Table contents: density and elastic constant C11 of 6 crystals that contain aluminium, from PET-OMat-S+D3(BJ) calculations performed with UPET.

\begin{tabular}{lrr}
\hline
crystal & density (g/cm³) & C11 (GPa) \\
\hline
AlGa2In3Sb6 (P3m1) & 5.4 & 72 \\
Al2TeSe (P3m1) & 4.0 & 77 \\
Al2Ga2InSb5 (R3m) & 5.0 & 88 \\
Al2SeS (P-6m2) & 3.0 & 97 \\
AlBP2 (P-6m2) & 2.2 & 210 \\
AlHO2 (Pa-3) & 3.7 & 436 \\
\hline
\end{tabular}

A higher elastic constant C11 is mostly accompanied by a lower density. Compared with Al2TeSe, Al2Ga2InSb5 has a higher elastic constant C11 (88 GPa against 77 GPa), while its density is higher (5.0 g/cm³ against 4.0 g/cm³). Among the listed crystals, density is highest for AlGa2In3Sb6 (5.4 g/cm³) and lowest for AlBP2 (2.2 g/cm³).